**Point defects in crystals that contain titanium: distance to the site's neighbours and change in volume per atom**

Calculations with GFN1-xTB, performed in tblite, provide the distance to the site's neighbours and change in volume per atom of the 14 point defects in crystals that contain titanium tabulated below.

```json
[
  {"crystal": "Ti4CN3", "crystal structure": "Pm-3m", "defect": "6.25% Nb", "mean distance to neighbours (Å)": 2.193, "change in volume (%)": -3.821},
  {"crystal": "Ti", "crystal structure": "hcp", "defect": "2.78% Mg", "mean distance to neighbours (Å)": 2.934, "change in volume (%)": -1.038},
  {"crystal": "Ti2CuS4", "crystal structure": "spinel", "defect": "Al-doped, cell of 28 atoms", "mean distance to neighbours (Å)": 2.238, "change in volume (%)": -0.725},
  {"crystal": "Ti2C", "crystal structure": "R-3m", "defect": "N-doped, cell of 36 atoms", "mean distance to neighbours (Å)": 2.114, "change in volume (%)": -0.324},
  {"crystal": "Ti2O", "crystal structure": "CdI2 type", "defect": "5.56% N", "mean distance to neighbours (Å)": 2.123, "change in volume (%)": -0.232},
  {"crystal": "TiO", "crystal structure": "Pm-3m", "defect": "N-doped, cell of 24 atoms", "mean distance to neighbours (Å)": 1.975, "change in volume (%)": 0.043},
  {"crystal": "Ti2CN", "crystal structure": "Imm2", "defect": "12.5% O", "mean distance to neighbours (Å)": 2.216, "change in volume (%)": 0.298},
  {"crystal": "Ti4MoN5", "crystal structure": "C2/m", "defect": "C-doped, cell of 30 atoms", "mean distance to neighbours (Å)": 2.128, "change in volume (%)": 0.305},
  {"crystal": "HfTi5N6", "crystal structure": "C2/m", "defect": "O-doped, cell of 24 atoms", "mean distance to neighbours (Å)": 2.150, "change in volume (%)": 0.452},
  {"crystal": "TiC", "crystal structure": "rock salt", "defect": "F-doped, cell of 54 atoms", "mean distance to neighbours (Å)": 2.240, "change in volume (%)": 0.472},
  {"crystal": "Ti2N", "crystal structure": "P4_2/mnm", "defect": "C-doped, cell of 24 atoms", "mean distance to neighbours (Å)": 2.104, "change in volume (%)": 0.549},
  {"crystal": "TiN", "crystal structure": "rock salt", "defect": "F-doped, cell of 32 atoms", "mean distance to neighbours (Å)": 2.234, "change in volume (%)": 1.587},
  {"crystal": "Ti3CN2", "crystal structure": "P-3m1", "defect": "16.7% Hf", "mean distance to neighbours (Å)": 2.210, "change in volume (%)": 2.546},
  {"crystal": "Ti4C3N", "crystal structure": "Pm-3m", "defect": "S-doped, cell of 32 atoms", "mean distance to neighbours (Å)": 2.331, "change in volume (%)": 3.364}
]
```

Comparing the columns for change in volume per atom and distance to the site's neighbours reveals no consistent trend. The crystals Ti with 2.78% Mg and N-doped TiO mark the two ends of the range in distance to the site's neighbours, with 2.934 Å and 1.975 Å, respectively.